Crystals that contain oxygen: calculated elastic constant C11, density and elastic constant C33

The table below contains 10 crystals that contain oxygen, together with their elastic constant C11, density and elastic constant C33 as calculated in SevenNet 0.13.0 with SevenNet-l3i5. These calculations say nothing about whether each crystal can be made. Some of them exist only on paper.

```
crystal     structure  C11 (GPa)  density (g/cm³)  C33 (GPa)
La2LuAlO6         R-3      271.0            7.402     250.76
Rb3Ta2NbO9      P-3m1      322.0            6.967     302.49
MgCdGeSnO6         R3      272.4            6.026     188.81
KNb2BiO6       P4/mmm      277.3            6.480     303.20
KLi2AsO4        I-42m       98.3            3.034      60.67
SrFeCO2        P4/mmm      167.8            5.139     400.47
Mg3Zn4CdO8       R-3m      250.6            5.692     257.55
LiOsO3           R-3c      291.8            8.040     189.81
Fe2RuBiO6          R3      208.1            6.996     163.71
CaHf2PbO6      P4/mmm      334.4            8.247     335.04
```

The density ranges from 3.034 g/cm³ for KLi2AsO4 to 8.247 g/cm³ for CaHf2PbO6. In most cases, the crystals with a higher density are also those with a higher elastic constant C11. An exception is found in Fe2RuBiO6 and MgCdGeSnO6: although the density of Fe2RuBiO6 is higher (6.996 g/cm³ against 6.026 g/cm³), its elastic constant C11 is lower than that of MgCdGeSnO6 (208.1 GPa against 272.4 GPa). Similarly, La2LuAlO6 and Rb3Ta2NbO9 do not conform. The density of La2LuAlO6, 7.402 g/cm³, is higher than the 6.967 g/cm³ of Rb3Ta2NbO9. Even so, the elastic constant C11 of La2LuAlO6 (271.0 GPa) is lower than that of Rb3Ta2NbO9 (322.0 GPa).